Listed are 8 crystals of space group Pm that contain germanium together with their volume per atom, density of states near the Fermi level and lattice parameter c. The values were calculated in VASP with r2SCAN.

<table>
<tr><th>crystal</th><th>volume per atom (Å³)</th><th>DOS within 0.2 eV of the Fermi level (states/eV per atom)</th><th>c (Å)</th></tr>
<tr><td>Ni4Si3Ge</td><td>12.25</td><td>0.277</td><td>5.648</td></tr>
<tr><td>Ni3PtSi3Ge</td><td>13.08</td><td>0.277</td><td>5.776</td></tr>
<tr><td>Co2Pt2SiGe3</td><td>14.26</td><td>0.177</td><td>6.063</td></tr>
<tr><td>PdIr3Si3Ge</td><td>14.75</td><td>0.207</td><td>6.213</td></tr>
<tr><td>Pt2Ir2Si3Ge</td><td>15.01</td><td>0.136</td><td>6.115</td></tr>
<tr><td>PdPt3Si3Ge</td><td>15.36</td><td>0.234</td><td>6.043</td></tr>
<tr><td>Zr3WSi2Ge2</td><td>17.23</td><td>0.478</td><td>7.442</td></tr>
<tr><td>Zr3HfSi2Ge2</td><td>18.03</td><td>0.238</td><td>7.047</td></tr>
</table>

No consistent relation between the density of states near the Fermi level and the lattice parameter c can be seen in these data. At the upper end of the density of states near the Fermi level values stands Zr3WSi2Ge2, with 0.478 states/eV per atom. At the lower end stands Pt2Ir2Si3Ge, with 0.136 states/eV per atom. Of the crystals listed, 4 contain platinum. Their density of states near the Fermi level averages 0.206 states/eV per atom, while the remaining crystals average 0.300 states/eV per atom.